Crystals of space group Pnma: computed net spin moments per atom

We calculated net spin moments per atom for 10 crystals of space group Pnma with PBE in CP2K 2026.2, and the results are collected in the table below. Structural relaxation was done separately and earlier, with PBEsol. The mean atomic mass in the table is not a calculated result. It follows directly from the formula.

\begin{tabular}{lrr}
\hline
crystal & net moment per atom (μB) & mean atomic mass (u) \\
\hline
LiMnPO4 & 0.71 & 22.41 \\
VAlO3 & 0.40 & 25.18 \\
FeB & 0.60 & 33.33 \\
MnS2 & 0.00 & 39.69 \\
MnP & 0.68 & 42.96 \\
MnNiSi & 0.94 & 47.24 \\
MnCoSi & 1.16 & 47.32 \\
Co2Ge & 0.42 & 63.50 \\
FeAs & 0.00 & 65.38 \\
BaFe2Se3 & 1.04 & 80.99 \\
\hline
\end{tabular}

There is no obvious pattern connecting mean atomic mass with net spin moment per atom in the table.